**Table of band gap, transverse speed of sound and mean nearest-neighbour distance for crystals that contain selenium**

The table lists the band gap, transverse speed of sound and mean nearest-neighbour distance of 11 crystals that contain selenium, calculated with PBEsol in VASP 6.6.1. Unlike the calculated properties, the mean atomic mass requires nothing beyond the formula.

<table>
<tr><th>crystal</th><th>mean atomic mass (u)</th><th>band gap (eV)</th><th>transverse speed of sound (km/s)</th><th>mean nearest-neighbour distance (Å)</th></tr>
<tr><td>HgSe (rock salt)</td><td>139.78</td><td>0.00</td><td>1.5</td><td>2.84</td></tr>
<tr><td>Cd4TeSeS2 (Cm)</td><td>90.04</td><td>0.38</td><td>1.7</td><td>2.58</td></tr>
<tr><td>CdHgTeSe (P3m1)</td><td>129.89</td><td>0.00</td><td>1.4</td><td>2.70</td></tr>
<tr><td>Cd5Te4Se (I-4)</td><td>115.14</td><td>0.58</td><td>1.6</td><td>2.73</td></tr>
<tr><td>CaSnSe2 (P4/mmm)</td><td>79.18</td><td>0.00</td><td>2.4</td><td>2.96</td></tr>
<tr><td>Pb3SeS2 (Immm)</td><td>127.45</td><td>0.17</td><td>2.0</td><td>2.96</td></tr>
<tr><td>BaCu2Se2 (I4/mmm)</td><td>84.47</td><td>0.27</td><td>1.9</td><td>2.65</td></tr>
<tr><td>Zn2TeSe (Pmn2_1)</td><td>84.33</td><td>0.78</td><td>2.1</td><td>2.49</td></tr>
<tr><td>Cd4Te3Se (Pm-3m)</td><td>113.93</td><td>0.00</td><td>1.8</td><td>2.96</td></tr>
<tr><td>Zn2HgSe2S (Imm2)</td><td>86.89</td><td>0.37</td><td>1.9</td><td>2.43</td></tr>
<tr><td>MgZnAl4Se8 (F-43m)</td><td>59.24</td><td>1.60</td><td>2.6</td><td>2.51</td></tr>
</table>

The transverse speed of sound is highest for MgZnAl4Se8 (2.6 km/s) and lowest for CdHgTeSe (1.4 km/s). Crystals with a higher mean atomic mass tend to have a lower transverse speed of sound.

Compare Pb3SeS2 (mean atomic mass 127.45 u, transverse speed of sound 2.0 km/s) with Cd4TeSeS2 (mean atomic mass 90.04 u, transverse speed of sound 1.7 km/s). The mean atomic mass is higher for Pb3SeS2, but the transverse speed of sound is higher, contrary to the tendency. The mean transverse speed of sound is 1.6 km/s for the 4 crystals that contain cadmium and 2.1 km/s for all others.

The band gaps given here were calculated with PBEsol and are therefore usually smaller than measured ones.